The table below gives calculated volume per atom and formation energy for 14 crystals that contain indium, obtained with MACE-MPA-0+D3(BJ) as implemented in MACE. Mean atomic mass depends only on the formula, so it is listed as given rather than computed.

| crystal | structure | volume per atom (Å³) | mean atomic mass (u) | formation energy (eV/atom) |
|---|---|---|---|---|
| Al2InSi3C3N3 | P31m | 11.0 | 27.59 | -0.66 |
| Al3InO6 | Cm | 10.9 | 29.18 | -2.62 |
| HfIn2SiO7 | Cm | 13.8 | 49.84 | -2.58 |
| In2O3 | Pbcn | 12.6 | 55.53 | -1.79 |
| Lu2GaInO6 | P-3m1 | 13.4 | 63.05 | -2.66 |
| In8SeS7 | R3m | 27.5 | 76.37 | -0.60 |
| GaInAs2 | P3m1 | 25.9 | 83.60 | -0.22 |
| In4SbP3 | P-43m | 28.0 | 84.25 | -0.11 |
| GaInSe2 | Cm | 27.3 | 85.62 | -0.55 |
| In6SbAs2P3 | Cm | 28.0 | 87.79 | -0.15 |
| In2Se3 | P6_1 | 28.4 | 93.31 | -0.53 |
| GaInSb2 | Pmn2_1 | 31.5 | 107.02 | -0.08 |
| In2Te3 | P6_1 | 34.3 | 122.49 | -0.25 |
| InAuI4 | C2/m | 34.5 | 136.56 | -0.56 |

InAuI4 has the largest volume per atom of all entries, at 34.5 Å³. At the other end is Al3InO6, with 10.9 Å³. Crystals with a larger volume per atom generally also have a higher mean atomic mass, although the pattern is not without exceptions. Al2InSi3C3N3 and Al3InO6 go against this tendency. The volume per atom of Al2InSi3C3N3 is larger (11.0 Å³ compared with 10.9 Å³), but its mean atomic mass, at 27.59 u, is lower than the 29.18 u of Al3InO6. Averaged over the 4 entries that contain oxygen, the volume per atom is 12.7 Å³, compared with 27.6 Å³ for the rest.